### A table of crystals of four elements with their mean nearest-neighbour distance, formation energy and density

For 14 crystals of four elements, the table gives the mean nearest-neighbour distance, formation energy and density. These are calculated values, obtained with AM05 in SIESTA. Unlike the other columns, the mean atomic mass needs no calculation of this kind, since the formula alone fixes it.

```
crystal      structure  mean atomic mass (u)  mean nearest-neighbour distance (Å)  formation energy (eV/atom)  density (g/cm³)
Rb2CdPbBr6      P4/mmm                    97                                3.021                     -1.3389            4.214
BaLaBiCl8           C2                    70                                2.896                     -1.9466            4.349
AlGaIn2Te4        I222                   105                                2.886                     -0.1519            5.906
Ge2SnTeS2         Imm2                    76                                2.706                     -0.2273            5.275
Zr2InCuAu         Cmmm                   112                                2.695                     -0.3980            9.836
Ta2Mo2Si7Ge       Imm2                    69                                2.638                     -0.5355            8.144
InCd2AuSe4       I-42m                   107                                2.624                     -0.3520            6.289
NbAlNiRu          P4mm                    70                                2.567                     -0.3968            8.444
TaNb2CO2            Cm                    68                                2.214                     -1.2902           10.288
Sr2ZrNbO6         I4/m                    46                                2.147                     -3.2370            5.650
BaSrRu2O6         Imm2                    52                                2.107                     -1.8839            7.001
Li3Cu2SbO6        C2/m                    30                                2.038                     -1.3180            5.117
AlGa2InO6           Cm                    38                                1.870                     -2.0079            5.511
V2ZnCdO7            C2                    36                                1.790                     -1.9925            4.505
```

- The formation energy ranges from -3.2370 eV/atom for Sr2ZrNbO6 up to -0.1519 eV/atom for AlGaIn2Te4.
- In most of the table, the formation energy grows with the mean atomic mass, so that a higher mean atomic mass tends to come with a higher formation energy.
- Rb2CdPbBr6 and Ta2Mo2Si7Ge go against the tendency. Although the mean atomic mass of Rb2CdPbBr6 is higher (97 u versus 69 u), its formation energy is lower than that of Ta2Mo2Si7Ge (-1.3389 eV/atom versus -0.5355 eV/atom).
- A similar mean atomic mass does not guarantee a similar formation energy. BaLaBiCl8 has 70 u and Ta2Mo2Si7Ge has 69 u, but their formation energies are -1.9466 eV/atom and -0.5355 eV/atom.

It should be remembered that not all of these crystals are known to be makeable. Calculations of this kind cannot settle that, and some exist only on paper.